This table gives the band gap and width of the top valence band of 8 crystals of space group Fm-3m. The values come from r2SCAN calculations run in the unnamed plane-wave code.

| crystal | band gap (eV) | top valence band width (eV) |
|---|---|---|
| Rb3GaF6 | 6.8 | 0.08 |
| Rb2InAgF6 | 2.4 | 0.28 |
| Rb3AsF6 | 4.6 | 0.46 |
| Cs2PtH6 | 4.2 | 0.49 |
| Mg2FeH6 | 2.5 | 0.73 |
| Cs2AgBiBr6 | 1.7 | 1.24 |
| Mg2Si | 0.5 | 2.74 |
| Mg2Sn | 0.2 | 2.78 |

- The largest width of the top valence band in the table belongs to Mg2Sn, at 2.78 eV. The smallest belongs to Rb3GaF6, at 0.08 eV.
- A larger band gap tends to go with a smaller width of the top valence band. The rule does not hold for every pair.
- Cs2PtH6 and Rb2InAgF6 go against this tendency. Cs2PtH6 has the larger band gap of the two (4.2 eV against 2.4 eV). Yet its width of the top valence band is larger (0.49 eV against 0.28 eV).
- Among the crystals, 3 contain magnesium. Their mean width of the top valence band is 2.08 eV, against 0.51 eV for the rest.